### Crystals of space group P4/mmm that contain molybdenum: c-axis Drude plasma energy, basal-plane product of resistivity and mean free path and mean nearest-neighbour distance

None of the values in this table are measured. The c-axis Drude plasma energy, basal-plane product of resistivity and mean free path and mean nearest-neighbour distance of these 9 crystals of space group P4/mmm that contain molybdenum come from PBE calculations carried out in VASP.

| crystal | c-axis Drude plasma energy (eV) | basal-plane product of resistivity and mean free path (×10⁻¹⁶ Ω m²) | mean nearest-neighbour distance (Å) |
|---|---|---|---|
| NbMo | 8.39 | 6.32 | 2.677 |
| Al2Mo | 3.68 | 15.41 | 2.668 |
| NiMo | 5.74 | 4.89 | 2.637 |
| TiAl2Mo | 5.11 | 14.43 | 2.760 |
| TiTaMo2 | 7.54 | 4.96 | 2.769 |
| FeMo | 4.97 | 9.07 | 2.592 |
| TiMo | 6.64 | 5.59 | 2.651 |
| AlCo2Mo | 4.22 | 12.55 | 2.499 |
| AlCuMo2 | 4.64 | 8.38 | 2.627 |

The c-axis Drude plasma energy runs from 3.68 eV for Al2Mo up to 8.39 eV for NbMo. Compare c-axis Drude plasma energy and basal-plane product of resistivity and mean free path and you find that the higher the c-axis Drude plasma energy, the smaller the basal-plane product of resistivity and mean free path, in most but not all cases. A counterexample is NbMo, which has a higher c-axis Drude plasma energy than NiMo (8.39 eV against 5.74 eV) and still a basal-plane product of resistivity and mean free path that is larger (6.32 ×10⁻¹⁶ Ω m² against 4.89 ×10⁻¹⁶ Ω m²). The 4 crystals that contain aluminium have a mean c-axis Drude plasma energy of 4.41 eV. For the others the mean is 6.66 eV.